# Results for crystals of space group R3m: elastic constant C12, elastic constant C11 and formation energy

Below are the elastic constant C12, elastic constant C11 and formation energy of 10 crystals of space group R3m. They were calculated with UPET 0.3.1, using PET-MAD-S 1.6+D3(BJ).

| crystal | C12 (GPa) | C11 (GPa) | formation energy (eV/atom) |
|---|---|---|---|
| In5As3P2 | 43.87 | 102.2 | -0.360 |
| LiGaTeS | 28.40 | 70.8 | -0.971 |
| Ga5SbAs2P2 | 38.98 | 125.7 | -0.385 |
| SnPbAsP | 22.94 | 69.3 | -0.023 |
| Al3GaSbAs3 | 40.07 | 116.5 | -0.435 |
| SnPbSbP | 20.63 | 54.4 | 0.049 |
| YSc2InN4 | 95.98 | 363.2 | -1.649 |
| SbAsTe2Se | 21.21 | 70.3 | -0.127 |
| Hg5Se2S3 | 47.51 | 70.6 | -0.252 |
| AlIn4As5 | 43.20 | 101.9 | -0.398 |

- The highest formation energy was found for SnPbSbP, at 0.049 eV/atom. The lowest formation energy belonged to YSc2InN4, at -1.649 eV/atom.
- A higher elastic constant C11 generally went together with a lower formation energy.
- Against this tendency, the formation energy of Ga5SbAs2P2 (-0.385 eV/atom) was higher than that of LiGaTeS (-0.971 eV/atom), even though its elastic constant C11 was higher (125.7 GPa against 70.8 GPa).